The table below lists maximum atomic spin moment and density of states near the Fermi level for 6 point defects in crystals that contain titanium, all calculated with PBE in GPAW. The structures used here were relaxed with PBEsol first.

```
crystal     crystal structure                      defect  max. spin moment of an atom (μB)  DOS within 0.4 eV of the Fermi level (states/eV per atom)
HfTiV2O8                   Pm                    12.5% Cl                              1.59                                                       0.24
NaTiBrN                   R3m                       25% S                              0.43                                                       0.49
TiCo2Sn               Heusler                      25% Ni                              1.09                                                       0.69
TiAg3              Cu3Au type                      25% Hf                              1.13                                                       1.13
TiTa2NbCo8               P3m1                    12.5% Al                              0.38                                                       1.30
TiCo2             cubic Laves  Mo-doped, cell of 24 atoms                              0.23                                                       1.44
```

- Of all crystals in the table, Mo-doped TiCo2 has the highest density of states near the Fermi level (1.44 states/eV per atom) and HfTiV2O8 with 12.5% Cl the lowest density of states near the Fermi level (0.24 states/eV per atom).
- On the whole, crystals with a higher density of states near the Fermi level have a smaller maximum atomic spin moment, though not every pair follows this.
- Compare TiAg3 with 25% Hf with NaTiBrN with 25% S: density of states near the Fermi level is 1.13 states/eV per atom and 0.49 states/eV per atom, maximum atomic spin moment is 1.13 μB and 0.43 μB. So TiAg3 with 25% Hf has the higher density of states near the Fermi level but the larger maximum atomic spin moment.
- Splitting the table: the 3 crystals that contain cobalt average 1.14 states/eV per atom in density of states near the Fermi level, the rest 0.62 states/eV per atom.